Calculated minimum direct gaps for crystals that contain nitrogen

Calculated with r2SCAN0 in VASP, the minimum direct gaps of 19 crystals that contain nitrogen are collected in the table below. All calculations start from structures relaxed with PBE. No calculation is involved in the mean atomic mass, which is taken from the formula.

```
crystal,structure,mean atomic mass (u),minimum direct gap (eV)
LaZnNO,P4/nmm,58.57,3.57
GaIn2N3,P3m1,56.90,1.85
In3BN4,Cmc2_1,51.41,2.05
Ga2PN,P-4m2,46.11,2.20
Si2PbN4,I-42d,45.63,3.19
CdSiN2,P3m1,42.13,1.34
LaSc2AlN4,P2/m,38.98,2.28
YGa2BN4,Pm,36.90,3.97
Sc5InN6,Cmmm,35.30,2.60
Sc2GaN3,P3m1,33.61,4.26
YSc2AlN4,P2/m,32.73,2.38
ScGa2BN4,Pm,31.41,4.64
ZnSiN2,P3m1,30.37,2.88
Si2GeN4,I-42d,26.40,5.78
Sc3BN4,Cmc2_1,25.21,3.40
ScAlN2,Pna2_1,24.99,5.42
MgSiN2,P3m1,20.10,3.77
Al3BN4,Cmc2_1,18.47,6.29
AlBN2,P-6m2,16.45,5.32
```

As a rule, a larger minimum direct gap goes with a lower mean atomic mass in this table, though not in every case. One exception is LaZnNO: its minimum direct gap is larger than that of LaSc2AlN4 (3.57 eV against 2.28 eV), yet its mean atomic mass is higher (58.57 u against 38.98 u). Minimum direct gap ranges from 1.34 eV for CdSiN2 to 6.29 eV for Al3BN4.